Results for crystals of space group Pbcm that contain silicon: net spin moment per atom outside the frozen 4f shells, lattice parameter b and volume per atom

The table below lists net spin moment per atom outside the frozen 4f shells, lattice parameter b and volume per atom for 6 crystals of space group Pbcm that contain silicon. All values were calculated at the PBE level with VASP.

\begin{tabular}{lrrr}
\hline
crystal & net moment per atom, without frozen 4f (μB) & b (Å) & volume per atom (Å³) \\
\hline
HoCrFeSi2 & 0.6 & 7.316 & 14.98 \\
Er3Co2Si2 & 0.0 & 7.544 & 18.43 \\
Dy3Co2Si2 & 0.0 & 7.604 & 18.81 \\
Dy3Ni2Si2 & 0.0 & 7.718 & 18.90 \\
Tb3Fe2SiGe & 0.2 & 7.809 & 19.73 \\
Sm3Mn2SiGe & 0.7 & 7.788 & 21.47 \\
\hline
\end{tabular}

The volume per atom and the lattice parameter b broadly rise together: a larger volume per atom usually comes with a larger lattice parameter b. Sm3Mn2SiGe and Tb3Fe2SiGe do not follow this tendency. Sm3Mn2SiGe has the larger volume per atom (21.47 Å³ against 19.73 Å³), but its lattice parameter b (7.788 Å) is smaller than that of Tb3Fe2SiGe (7.809 Å).